We calculated density of states near the Fermi level, work function and mean nearest-neighbour distance for 10 films with (010) faces that contain silicon with PBE in VASP, and the results are collected in the table below.

```
crystal,crystal structure,film,DOS within 0.2 eV of the Fermi level (states/eV per atom),work function (eV),mean nearest-neighbour distance (Å)
NiPtSi2(010),–,"12 Å, Pt at the surface",0.506,4.7,2.336
Ni2PdPtSi4(010),–,"12 Å, Pd at the surface",0.482,4.3,2.344
TiNiSi(010),Pnma,5.5 Å,1.258,4.4,2.382
NiPdSiGe(010),Pmn2_1,11.4 Å,0.540,4.7,2.384
TiTaSi4(010),Amm2,3.6 Å,0.993,4.7,2.474
HfTi2NbSi4(010),–,"10 Å, Nb at the surface",0.685,4.1,2.504
ScNbSi2(010),Pmc2_1,15.6 Å,0.555,3.7,2.535
W3Si5Ge(010),Fmm2,20.7 Å,0.388,4.3,2.574
TiSi(010),–,"8 Å, Ti at the surface",0.868,3.6,2.633
Ti2Al3Si(010),–,"12 Å, Si at the surface",0.558,3.9,2.735
```

The density of states near the Fermi level is highest for TiNiSi(010), at 1.258 states/eV per atom, and lowest for W3Si5Ge(010), at 0.388 states/eV per atom. There is no obvious pattern connecting density of states near the Fermi level with mean nearest-neighbour distance in the table. Crystals that contain titanium (5 of them) average 0.872 states/eV per atom in density of states near the Fermi level, compared with 0.494 states/eV per atom for the remainder.